A table of volume per atom, maximum zone-centre phonon frequency without LO shift and minimum optical phonon frequency for crystals that contain indium

For 9 crystals that contain indium, the volume per atom, maximum zone-centre phonon frequency without LO shift and minimum optical phonon frequency were computed with GFN1-xTB in tblite, and the results appear in the table.

| crystal | structure | volume per atom (Å³) | max. phonon at Γ, no LO shift (cm⁻¹) | min. optical phonon at Γ (cm⁻¹) |
|---|---|---|---|---|
| In7SbAs6 | I-4m2 | 29.038 | 238.1 | -28.06 |
| In7AsP6 | Cm | 26.805 | 344.9 | 35.02 |
| Ga2In5As3P4 | R3m | 25.504 | 364.5 | 13.11 |
| Al5InP6 | Pmm2 | 22.318 | 400.5 | 58.36 |
| ScGa6InN8 | P-42m | 12.764 | 536.1 | 81.22 |
| In3BAs2P2 | Cm | 22.809 | 635.0 | -193.64 |
| Al2GaInBP5 | R3m | 20.669 | 646.6 | 43.06 |
| InB5P6 | P-62m | 17.335 | 963.5 | -384.96 |
| InB7P4N4 | Pmm2 | 12.505 | 1128.4 | -230.64 |

Broadly, the crystals with the higher maximum zone-centre phonon frequencies without LO shift were those with the smaller volumes per atom. A counterexample came from Al2GaInBP5 and ScGa6InN8: with 646.6 cm⁻¹ the maximum zone-centre phonon frequency without LO shift of Al2GaInBP5 was higher than the 536.1 cm⁻¹ of ScGa6InN8, but its volume per atom of 20.669 Å³ was larger than 12.764 Å³. Where the table listed a negative phonon frequency, it was recording an imaginary one. Any imaginary frequency meant that the structure, as arranged here, was not stable. Calculations of this kind did not show whether all of these crystals could actually be made, and some of them existed only on paper.